The table lists the maximum atomic spin moments of 9 crystals that contain fluorine, calculated with r2SCAN in VASP. The atomic positions and cell shapes come from an earlier relaxation with PBE+U. Mean atomic mass: computed from the formula, independent of the calculations.

| crystal | mean atomic mass (u) | max. spin moment of an atom (μB) |
|---|---|---|
| Li4NiF7 (Pmn2_1) | 18.29 | 1.02 |
| K3CoNi2F9 (P4/mmm) | 30.97 | 2.74 |
| V2Cr2O3F9 (C2) | 26.55 | 2.85 |
| RbCoNiF6 (Imma) | 35.23 | 3.17 |
| YCoF6 (P4_2/mcm) | 32.73 | 3.25 |
| TlFeNiF6 (C2/c) | 48.10 | 4.26 |
| MnAu2F8 (P2_1/c) | 54.62 | 4.52 |
| RbMnHg3F9 (P-6c2) | 65.23 | 4.56 |
| Rb2MnFe3F10 (P-1) | 36.46 | 4.61 |

Extremes of maximum atomic spin moment: maximum 4.61 μB (Rb2MnFe3F10), minimum 1.02 μB (Li4NiF7). Crystals with a higher mean atomic mass tend to have a larger maximum atomic spin moment. Counter to this, MnAu2F8 combines a higher mean atomic mass than Rb2MnFe3F10 (54.62 u against 36.46 u) with a smaller maximum atomic spin moment (4.52 μB against 4.61 μB).